## Table of net spin moments per atom for crystals of space group Fmmm

For 9 crystals of space group Fmmm, the table gives the net spin moments per atom as calculated with LDA in SIESTA. The crystal structures used here are relaxed beforehand with PBE. The mean atomic mass needs no calculation, since the formula fixes it.

| crystal | mean atomic mass (u) | net moment per atom (μB) |
|---|---|---|
| MnCoB | 42 | 0.66 |
| FeCoB | 42 | 0.92 |
| CoNiB | 43 | 0.16 |
| Mn7FeNi8 | 57 | 2.10 |
| CoRuB | 57 | 0.43 |
| MnFe4Co6Ni5 | 58 | 1.56 |
| FeCo7Ni8 | 59 | 1.21 |
| CoPdB | 59 | 0.30 |
| FeNi8Pt7 | 118 | 0.60 |

Across the table, net spin moment per atom and mean atomic mass vary without a clear pattern between them.